The table lists the formation energy, Debye temperature, Poisson's ratio and elastic constant C44 of 6 crystals of space group P-6m2 that contain germanium, calculated with r2SCAN in the unnamed code.

| crystal | formation energy (eV/atom) | elastic Debye temperature (K) | Poisson's ratio | C44 (GPa) |
|---|---|---|---|---|
| W2SiGe | 0.10 | 407 | 0.2736 | 203.7 |
| SiGe | 0.02 | 474 | 0.2021 | 49.5 |
| Mo2GeC | 0.00 | 581 | 0.2536 | 196.6 |
| BaAlGe | −0.57 | 307 | 0.1874 | 36.0 |
| RbGe2AsBr2 | −0.61 | 198 | 0.3098 | 20.7 |
| La3ScGe3 | −0.85 | 247 | 0.2874 | 40.5 |

The calculated formation energy was highest for W2SiGe (0.10 eV/atom) and lowest for La3ScGe3 (−0.85 eV/atom). Crystals with a higher elastic constant C44 mostly had a higher formation energy as well. One exception was Mo2GeC: its elastic constant C44 was higher than that of SiGe (196.6 GPa against 49.5 GPa), yet its formation energy was lower (0.00 eV/atom against 0.02 eV/atom).